With PET-OMat-S in UPET, the surface energy and mean nearest-neighbour distance were calculated for 9 films with (010) faces. The results are listed in the table.

```
crystal           crystal structure   film  surface energy (J/m²)  mean nearest-neighbour distance (Å)
Ni3PdSi4(010)                P2_1/m  8.5 Å                  1.518                                2.277
CoAgAs4(010)                 P2_1/c  9.0 Å                  0.472                                2.351
FeCoB2(010)                  Pmc2_1  3.9 Å                  2.830                                1.865
ZnHg2Te3(010)                  Imm2  6.7 Å                  0.128                                2.732
Al2In3As2P3(010)                 Cm  4.1 Å                  0.496                                2.410
Hf2TiMoC4(010)                 C2/m  7.9 Å                  2.947                                2.111
HfSi(010)                      Pnma  7.5 Å                  1.825                                2.562
Pb5SeS4(010)                   C2/m  8.6 Å                  0.241                                2.770
ZrHf4N5(010)                   Immm  4.5 Å                  1.200                                2.186
```

When the crystals are compared, a higher surface energy is usually matched by a smaller mean nearest-neighbour distance. Against this tendency, the mean nearest-neighbour distance of HfSi(010) (2.562 Å) is larger than that of CoAgAs4(010) (2.351 Å), although HfSi(010) has a higher surface energy (1.825 J/m² against 0.472 J/m²).